### Mean nearest-neighbour distance, density, net spin moment per atom and density of states near the Fermi level computed for crystals of space group P-6m2

The mean nearest-neighbour distance, density, net spin moment per atom and density of states near the Fermi level of 9 crystals of space group P-6m2 are given in the table. All of them were obtained from calculations with PBE in VASP 6.6.1.

| crystal | mean nearest-neighbour distance (Å) | density (g/cm³) | net moment per atom (μB) | DOS within 0.2 eV of the Fermi level (states/eV per atom) |
|---|---|---|---|---|
| In2CuSnO6 | 2.0387 | 6.47 | 0.11 | 0.2 |
| KMoAsCl2 | 2.6039 | 3.38 | 0.24 | 0.2 |
| Fe3W3Sn2 | 2.6284 | 12.35 | 0.89 | 0.5 |
| Fe6SnAs | 2.5439 | 8.27 | 1.79 | 0.6 |
| AlCo3 | 2.4651 | 7.32 | 1.01 | 0.8 |
| Co5Cu | 2.4567 | 9.00 | 1.33 | 0.9 |
| Fe2SbP | 2.3613 | 7.43 | 0.42 | 0.9 |
| Mn6GaSn | 2.5185 | 8.26 | 1.29 | 1.2 |
| V6CoCu | 2.5763 | 6.82 | 0.11 | 1.5 |

As a rough guide, the crystals whose density is higher are mostly also the ones whose net spin moment per atom is larger. The tendency does not hold for Fe3W3Sn2 and Fe6SnAs. Although Fe3W3Sn2 has a higher density (12.35 g/cm³ against 8.27 g/cm³), its net spin moment per atom (0.89 μB) is smaller than that of Fe6SnAs (1.79 μB).